The table lists the substitution energy and density of states near the Fermi level of 6 point defects in crystals that contain bismuth, calculated with PBE+D3(BJ) in VASP 6.6.1.

| crystal | crystal structure | defect | substitution energy (eV) | DOS within 0.4 eV of the Fermi level (states/eV per atom) |
|---|---|---|---|---|
| TaBiS4 | P-6m2 | Pb-doped, cell of 24 atoms | 0.34 | 0.65 |
| Bi8TeSe3 | P3m1 | Sn-doped, cell of 48 atoms | 0.24 | 0.45 |
| TaBiSe4 | P-6m2 | Pb-doped, −1.5% biaxial strain in the (0001) plane, cell of 24 atoms | 0.19 | 0.67 |
| Bi3Se4 | R-3m | As-doped, cell of 28 atoms | 0.79 | 0.34 |
| VBiS4 | P-6m2 | Pb-doped, cell of 24 atoms | 0.29 | 0.69 |
| PdBi2 | I4/mmm | Sb-doped, −1.2% biaxial strain in the (001) plane, cell of 27 atoms | -0.01 | 0.39 |

With 0.69 states/eV per atom, the density of states near the Fermi level of Pb-doped VBiS4 is the highest in the set. With 0.34 states/eV per atom, that of As-doped Bi3Se4 is the lowest. No clear relation between the density of states near the Fermi level and the substitution energy is apparent in this table.

Defect energies are for the neutral charge state and for exchange of atoms with the elements in their pure form.